**Minimum direct gap and density of crystals that contain sulfur**

Values for minimum direct gap and density of 11 crystals that contain sulfur come from PBEsol calculations run in VASP.

```
crystal      structure  minimum direct gap (eV)  density (g/cm³)
Zn3Cd3Te4S2         Pm                    0.176             5.52
ZnPbS2          P6_3mc                    0.903             5.47
Cd3Se2S             R3                    0.641             5.39
Cd6SeS5             Cm                    0.917             4.99
ZnCd6S7             Cm                    1.086             4.78
Zn6TeSeS4         P3m1                    0.155             4.77
Zn6Cd2SeS7          Cm                    1.408             4.56
AlCdSbS4           I-4                    1.462             3.76
Mg3Zn5SeS7        P3m1                    1.681             3.50
Mg3ZnS4           Cmmm                    1.399             3.26
Cs2LiVS4          Fddd                    1.573             3.16
```

Where the minimum direct gap is larger, the density is mostly lower. An exception: ZnPbS2 has a larger minimum direct gap than Zn6TeSeS4 (0.903 eV, 0.155 eV), and still its density is higher (5.47 g/cm³, 4.77 g/cm³). AlCdSbS4 and Mg3ZnS4 also break the trend: AlCdSbS4 has the larger minimum direct gap (1.462 eV against 1.399 eV), yet its density is higher (3.76 g/cm³ against 3.26 g/cm³).